### Density and mean nearest-neighbour distance of crystals that contain tellurium

I ran r2SCAN+D3(BJ) calculations in GPAW for 15 crystals that contain tellurium, and the table gives the resulting density and mean nearest-neighbour distance.

| crystal | structure | density (g/cm³) | mean nearest-neighbour distance (Å) |
|---|---|---|---|
| WTeSe | P-3m1 | 9.48 | 2.60 |
| W2TeSe2S | P3m1 | 9.11 | 2.52 |
| HfTe2 | Pa-3 | 8.20 | 2.89 |
| Hg4TeS3 | P3m1 | 7.59 | 2.59 |
| NbW2MoTe3S5 | Pm | 7.28 | 2.49 |
| MoTeS | R3m | 6.74 | 2.52 |
| Sb2Te3 | R-3m | 6.40 | 3.03 |
| InSbTe2Se | R3m | 6.34 | 2.91 |
| Zr2TeSe3 | P3m1 | 5.64 | 2.74 |
| In2TeSe | P3m1 | 5.60 | 2.74 |
| In2TeSe | P-3m1 | 5.59 | 2.73 |
| GaInTe2 | P6_3mc | 5.55 | 2.68 |
| Ga5InTe6 | Cm | 5.45 | 2.57 |
| MgZnTe2 | P3m1 | 4.70 | 2.67 |
| TeCl2 | rutile | 2.89 | 2.62 |

There was no clear trend between the mean nearest-neighbour distance and the density in this set. WTeSe had the highest density in the table (9.48 g/cm³), and TeCl2 had the lowest density (2.89 g/cm³).